Computed density and volume per atom: elemental crystals

Using the unnamed code with PBE, we computed density and volume per atom for 15 elemental crystals. The values follow.

```
crystal,structure,density (g/cm³),volume per atom (Å³)
I,P4_2/mmc,2.80,75.23
Si,P4/mbm,2.72,17.14
Be,P-1,1.89,7.94
Cs,Pm-3m,1.75,125.87
B,I4/mcm,1.51,11.91
Ba,P6_3/mmc,3.56,64.11
P,Fm-3m,2.56,20.07
As,P4/nmm,6.04,20.59
Cd,P-3m1,8.08,23.10
Li,Cmmm,0.57,20.26
Mg,Fmmm,1.76,22.96
Cl,Pm-3n,2.81,20.93
Se,Pmmm,4.57,28.67
Ca,Pm-3m,1.52,43.79
Hf,Cmcm,12.45,23.81
```

With 125.87 Å³, Cs tops the table in volume per atom. At the bottom is Be, with 7.94 Å³. In this set, the volume per atom does not follow the density in any clear way. The density in g/cm³ is the mean atomic mass in u, divided by the volume per atom in Å³, times 1.6605. Similar density, different volume per atom: I has 2.80 g/cm³ and 75.23 Å³, Cl has 2.81 g/cm³ and 20.93 Å³. PBE usually gives volumes slightly larger than measured, and so densities slightly too low.